## Calculated effective hole mass and minimum direct gap of crystals that contain aluminium

The effective hole mass and minimum direct gap of 13 crystals that contain aluminium are collected here. Each value is the result of a calculation with LAK in VASP 6.6.1. The structures come from an earlier relaxation with PBEsol.

| crystal | structure | hole mass (mₑ) | minimum direct gap (eV) |
|---|---|---|---|
| AlInO3 | R3c | 2.90 | 3.4 |
| MgAl2O4 | spinel | 2.51 | 6.4 |
| YAlN2 | P3m1 | 1.76 | 3.2 |
| YAlIn2N4 | Pm | 1.50 | 1.7 |
| Al2InN3 | Cc | 0.89 | 2.9 |
| Al7InN8 | P3m1 | 0.88 | 2.1 |
| AlN | wurtzite | 0.71 | 5.3 |
| Y2AlInN4 | R3m | 0.70 | 2.0 |
| ScAlN2 | C2/m | 0.51 | 2.4 |
| InAlN2 | R3m | 0.50 | 1.6 |
| AlIn6As2P5 | R3m | 0.26 | 1.4 |
| AlIn2AsP2 | I-4m2 | 0.26 | 1.9 |
| AlGaInSb3 | P3m1 | 0.11 | 0.4 |

Among these crystals, AlInO3 has the largest effective hole mass (2.90 mₑ) and AlGaInSb3 the smallest effective hole mass (0.11 mₑ). The minimum direct gap mostly follows the effective hole mass. A larger effective hole mass usually comes with a larger minimum direct gap. Not every crystal fits. YAlIn2N4 has the larger effective hole mass (1.50 mₑ, against 0.51 mₑ for ScAlN2) but the smaller minimum direct gap (1.7 eV, against 2.4 eV). The effective hole mass alone does not settle the minimum direct gap. AlN and Y2AlInN4 are close in effective hole mass (0.71 mₑ, 0.70 mₑ) yet differ clearly in minimum direct gap (5.3 eV, 2.0 eV).

These are calculated crystals, and the calculations do not show that all of them can be made. Some have never existed outside of paper.